## Point defects in crystals that contain zirconium: calculated maximum atomic spin moment and maximum gap near the Fermi level

Using HSE06@PBE in GPAW 26.7.0, we calculate the maximum atomic spin moment and maximum gap near the Fermi level for each of 7 point defects in crystals that contain zirconium. The table shows the values. A relaxation with PBEsol provides the crystal structures for these calculations.

| crystal | crystal structure | defect | max. spin moment of an atom (μB) | max. gap near the Fermi level (eV) |
|---|---|---|---|---|
| ZrHfN2F2 | P-4m2 | F vacancy, cell of 23 atoms | 0.09 | 2.8 |
| ZrHfSi2O8 | I-4m2 | Bi-doped, cell of 36 atoms | 0.19 | 3.2 |
| ZrO2 | P4_2/mnm | N-doped, cell of 24 atoms | 0.26 | 2.6 |
| ZrHfO4 | P2_1/m | Y-doped, cell of 24 atoms | 0.26 | 5.1 |
| Li4ZrO4 | Cmcm | 12.5% N | 0.27 | 2.5 |
| ZrHfGe2O8 | I-4 | N-doped, cell of 24 atoms | 0.27 | 2.7 |
| Zr3HfO8 | P-42m | Zr vacancy (4-fold site), cell of 23 atoms | 0.41 | 3.2 |

No clear tendency connects maximum gap near the Fermi level and maximum atomic spin moment in the table. Of all entries, Y-doped ZrHfO4 shows the largest maximum gap near the Fermi level (5.1 eV) and Li4ZrO4 with 12.5% N the smallest maximum gap near the Fermi level (2.5 eV).